## Lattice parameter a, elastic constant C44 and elastic constant C12 across crystals with the bcc structure

The table lists the lattice parameter a, elastic constant C44 and elastic constant C12 of 8 crystals with the bcc structure, calculated with LDA in CP2K 2026.2.

```
crystal,a (Å),C44 (GPa),C12 (GPa)
K,5.120,3,4.0
Na,4.114,7,8.3
Sb,3.733,30,57.9
In,3.687,7,50.1
As,3.293,36,79.0
V,2.927,9,153.9
Cr,2.787,103,177.3
Fe,2.769,133,190.8
```

In terms of lattice parameter a, K (5.120 Å) and Fe (2.769 Å) mark the two ends of the range. The table shows lattice parameter a and elastic constant C12 moving in opposite directions: where the lattice parameter a is larger, the elastic constant C12 is mostly lower. The tendency does not hold for Sb compared with In. Although the lattice parameter a of Sb is larger, 3.733 Å as opposed to 3.687 Å, its elastic constant C12 of 57.9 GPa is higher than the 50.1 GPa of In.